Table of mean nearest-neighbour distance, band gap and density for crystals that contain caesium

Here are calculated mean nearest-neighbour distance, band gap and density for 13 crystals that contain caesium. The calculations were done with LAK in VASP 6.6.1. The mean atomic mass is not a calculated result. It follows from the formula.

```
crystal              structure  mean nearest-neighbour distance (Å)  band gap (eV)  mean atomic mass (u)  density (g/cm³)
CsPbF3        cubic perovskite                                2.613          3.224                    79            5.868
CsMnBi                  P4/nmm                                3.286          0.614                   132            5.657
Cs3AuGe4                  Pmmn                                3.008          1.146                   111            4.803
Cs6BiSb                 P4/mmm                                4.064          0.709                   141            4.496
Cs4GePb3Br12             Im-3m                                3.151          2.021                   109            4.445
CsGeBr3       cubic perovskite                                3.031          0.985                    89            4.213
CsMgBr3               P6_3/mmc                                2.906          5.086                    79            4.010
CsCaBr3               P6_3/mmc                                3.085          4.871                    83            3.688
Cs2NaInCl6               Fm-3m                                2.795          3.960                    62            3.517
Cs2ZrCl6                 Fm-3m                                2.755          4.128                    63            3.366
Cs2NaAlCl6               Fm-3m                                2.647          5.078                    53            3.266
Cs2NaYCl6                Fm-3m                                2.873          5.712                    59            3.212
CsK                  CsCl type                                4.956          0.000                    86            1.524
```

The largest band gap in the table belongs to Cs2NaYCl6 (5.712 eV), the smallest to CsK (0.000 eV). On the whole, mean atomic mass falls as band gap rises in this table, with some exceptions. Cs3AuGe4 does not fit the trend. Compared with CsK, its band gap is larger (1.146 eV against 0.000 eV), while its mean atomic mass is higher (111 u against 86 u). For the crystals that contain chlorine, 4 in all, the band gap averages 4.720 eV. For the remaining ones it averages 2.073 eV.

I can't tell from these calculations whether all of the crystals can be made. Some of them have so far only been described on paper.